**Crystals of three elements: Fermi velocity and density of states near the Fermi level**

This table holds calculated values of the Fermi velocity and density of states near the Fermi level for 9 crystals of three elements. The calculations were done in FLEUR MaX-R8.1 at the PBEsol level. The crystal structures were not relaxed with the same method. That step had already been done with r2SCAN. We should keep in mind that the mean atomic mass comes from the formula alone, not from the calculations.

```
crystal     structure  mean atomic mass (u)  mean Fermi velocity (×10⁵ m/s)  DOS within 0.2 eV of the Fermi level (states/eV per atom)
Fe2CoSi         F-43m                    50                           4.040                                                       0.41
Sc2ZnGa        P4/mmm                    56                           3.429                                                       0.69
InBC            P-6m2                    46                           7.115                                                       0.26
VMoN2           P-6m2                    44                           4.264                                                       0.47
TaCo2Rh        P4/mmm                   100                           3.086                                                       0.85
AlCu2W         P4/mmm                    84                           6.847                                                       0.25
MnGaPd2       Heusler                    84                           6.371                                                       0.49
NiPtSi2          P4mm                    77                           5.566                                                       0.27
TiAlCo   half-Heusler                    45                           3.135                                                       1.20
```

Among these crystals, TiAlCo has the highest density of states near the Fermi level, at 1.20 states/eV per atom, and AlCu2W the lowest density of states near the Fermi level, at 0.25 states/eV per atom. Crystals with a higher Fermi velocity mostly have a lower density of states near the Fermi level, although this is a tendency rather than a strict rule. An exception appears with MnGaPd2 and Fe2CoSi. The density of states near the Fermi level of MnGaPd2 is higher (0.49 states/eV per atom, against 0.41 states/eV per atom for Fe2CoSi), even though MnGaPd2 has the higher Fermi velocity (6.371 ×10⁵ m/s, against 4.040 ×10⁵ m/s). The mean density of states near the Fermi level is 0.82 states/eV per atom among the 3 crystals that contain cobalt and 0.40 states/eV per atom among the rest.